The 16 crystals of two elements in the table come with their volume per atom and density. These are r2SCAN results from ABINIT 10.8.3. The mean atomic mass follows directly from each formula.

```json
[
  {"crystal": "PtIr", "structure": "R-3m", "volume per atom (Å³)": 14.8, "density (g/cm³)": 21.7, "mean atomic mass (u)": 193.7},
  {"crystal": "PtSn", "structure": "NiAs type", "volume per atom (Å³)": 20.4, "density (g/cm³)": 12.8, "mean atomic mass (u)": 156.9},
  {"crystal": "PtMo", "structure": "WC type", "volume per atom (Å³)": 15.3, "density (g/cm³)": 15.8, "mean atomic mass (u)": 145.5},
  {"crystal": "TlBr", "structure": "CsCl type", "volume per atom (Å³)": 31.5, "density (g/cm³)": 7.5, "mean atomic mass (u)": 142.1},
  {"crystal": "RbAu", "structure": "CsCl type", "volume per atom (Å³)": 34.4, "density (g/cm³)": 6.8, "mean atomic mass (u)": 141.2},
  {"crystal": "Ta2C", "structure": "CdI2 type", "volume per atom (Å³)": 13.8, "density (g/cm³)": 15.0, "mean atomic mass (u)": 124.6},
  {"crystal": "PdTe", "structure": "NiAs type", "volume per atom (Å³)": 22.1, "density (g/cm³)": 8.8, "mean atomic mass (u)": 117.0},
  {"crystal": "TiTe2", "structure": "CdI2 type", "volume per atom (Å³)": 27.3, "density (g/cm³)": 6.1, "mean atomic mass (u)": 101.0},
  {"crystal": "NbRh", "structure": "P4/mmm", "volume per atom (Å³)": 15.7, "density (g/cm³)": 10.4, "mean atomic mass (u)": 97.9},
  {"crystal": "NbRu", "structure": "P4/mmm", "volume per atom (Å³)": 15.8, "density (g/cm³)": 10.2, "mean atomic mass (u)": 97.0},
  {"crystal": "TiMo", "structure": "Cmmm", "volume per atom (Å³)": 15.8, "density (g/cm³)": 7.5, "mean atomic mass (u)": 71.9},
  {"crystal": "ZrC", "structure": "NiAs type", "volume per atom (Å³)": 13.1, "density (g/cm³)": 6.5, "mean atomic mass (u)": 51.6},
  {"crystal": "MoSi2", "structure": "I4/mmm", "volume per atom (Å³)": 13.4, "density (g/cm³)": 6.3, "mean atomic mass (u)": 50.7},
  {"crystal": "NbB2", "structure": "P6/mmm", "volume per atom (Å³)": 9.2, "density (g/cm³)": 6.9, "mean atomic mass (u)": 38.2},
  {"crystal": "TiSi", "structure": "Amm2", "volume per atom (Å³)": 14.4, "density (g/cm³)": 4.4, "mean atomic mass (u)": 38.0},
  {"crystal": "MgB2", "structure": "P6/mmm", "volume per atom (Å³)": 9.5, "density (g/cm³)": 2.7, "mean atomic mass (u)": 15.3}
]
```

Of all entries, PtIr has the highest density, 21.7 g/cm³. MgB2 has the lowest one, 2.7 g/cm³. A higher mean atomic mass mostly goes with a higher density here. Compare RbAu (mean atomic mass 141.2 u, density 6.8 g/cm³) with NbRu (mean atomic mass 97.0 u, density 10.2 g/cm³). Here the crystal with the higher mean atomic mass has the lower density. The atoms of RbAu are heavier than those of NbRu. Even so, RbAu is less dense. Each atom of RbAu takes up 34.4 Å³, while each atom of NbRu takes up 15.8 Å³. The larger volume per atom fully accounts for the lower density. Among the entries, 3 contain platinum. Their density averages 16.8 g/cm³, while the other crystals average 7.6 g/cm³.